# The density and volume per atom of crystals of the Cu3Au type

The table summarizes PBE results from the unnamed code for the density and volume per atom of 6 crystals of the Cu3Au type. Only the mean atomic mass is not computed here. It is fixed by the formula of each crystal.

| crystal | density (g/cm³) | volume per atom (Å³) | mean atomic mass (u) |
|---|---|---|---|
| Ba3Sn | 5.1 | 43.54 | 133 |
| Y3Nb | 5.4 | 27.41 | 90 |
| Tl3W | 14.1 | 23.48 | 199 |
| V3I | 7.6 | 15.34 | 70 |
| Cr3Co | 7.9 | 11.33 | 54 |
| WC3 | 10.6 | 8.58 | 55 |

There is a general trend for the volume per atom to be smaller where the density is higher. Tl3W does not fit this tendency: its density is higher than that of Cr3Co (14.1 g/cm³ against 7.9 g/cm³), yet its volume per atom is larger (23.48 Å³ against 11.33 Å³). A mean atomic mass of 199 u for Tl3W, against 54 u for Cr3Co, is why Tl3W ends up denser even though its atoms take up more room. Density is mean atomic mass divided by volume per atom, and here the mass difference outweighs the volume difference. Of all entries, Tl3W shows the highest density, 14.1 g/cm³, and Ba3Sn the lowest, 5.1 g/cm³.

As a rule, volumes from PBE come out a little larger than measured, which makes the densities a little too low.